Here we collect calculated density, formation energy, volume per atom and density of states near the Fermi level for 9 crystals that contain aluminium. The calculations used LDA and were run in SIESTA 5.4.2.

```json
[
  {"crystal": "Al3AsN2", "structure": "P3m1", "density (g/cm³)": 3.8, "formation energy (eV/atom)": -1.048, "volume per atom (Å³)": 13.3, "DOS within 0.2 eV of the Fermi level (states/eV per atom)": 0.187},
  {"crystal": "Zr2AlSi2", "structure": "Immm", "density (g/cm³)": 5.3, "formation energy (eV/atom)": -0.837, "volume per atom (Å³)": 16.6, "DOS within 0.2 eV of the Fermi level (states/eV per atom)": 0.428},
  {"crystal": "Mn2AlCu", "structure": "Pmmm", "density (g/cm³)": 7.1, "formation energy (eV/atom)": 0.083, "volume per atom (Å³)": 11.7, "DOS within 0.2 eV of the Fermi level (states/eV per atom)": 0.940},
  {"crystal": "AlAu2", "structure": "I4/mmm", "density (g/cm³)": 14.7, "formation energy (eV/atom)": -0.392, "volume per atom (Å³)": 15.9, "DOS within 0.2 eV of the Fermi level (states/eV per atom)": 0.229},
  {"crystal": "AlIn3As2N2", "structure": "C2", "density (g/cm³)": 6.0, "formation energy (eV/atom)": -0.400, "volume per atom (Å³)": 19.0, "DOS within 0.2 eV of the Fermi level (states/eV per atom)": 0.037},
  {"crystal": "TiCrAlC", "structure": "P-3m1", "density (g/cm³)": 4.8, "formation energy (eV/atom)": -0.505, "volume per atom (Å³)": 11.9, "DOS within 0.2 eV of the Fermi level (states/eV per atom)": 0.457},
  {"crystal": "Al3NiCuPt", "structure": "P4mm", "density (g/cm³)": 8.8, "formation energy (eV/atom)": -0.662, "volume per atom (Å³)": 12.6, "DOS within 0.2 eV of the Fermi level (states/eV per atom)": 0.293},
  {"crystal": "AlInAs2", "structure": "P4/mmm", "density (g/cm³)": 5.9, "formation energy (eV/atom)": -0.134, "volume per atom (Å³)": 20.5, "DOS within 0.2 eV of the Fermi level (states/eV per atom)": 0.503},
  {"crystal": "AlCoCuIr", "structure": "P3m1", "density (g/cm³)": 11.7, "formation energy (eV/atom)": -0.090, "volume per atom (Å³)": 12.2, "DOS within 0.2 eV of the Fermi level (states/eV per atom)": 0.936}
]
```

The density of states near the Fermi level ranges from 0.037 states/eV per atom for AlIn3As2N2 to 0.940 states/eV per atom for Mn2AlCu. Crystals with a higher formation energy mostly have a higher density of states near the Fermi level as well, though this is a tendency and not a strict rule. Compare AlIn3As2N2 with Zr2AlSi2. Although AlIn3As2N2 has the higher formation energy (−0.400 eV/atom versus −0.837 eV/atom), its density of states near the Fermi level of 0.037 states/eV per atom is lower than the 0.428 states/eV per atom of Zr2AlSi2. Averaged over the 3 crystals that contain copper, the density of states near the Fermi level is 0.723 states/eV per atom. For the remaining crystals the mean is 0.307 states/eV per atom.

A word of caution: calculations like these cannot show whether all of these crystals can be made, and a few of them exist only on paper.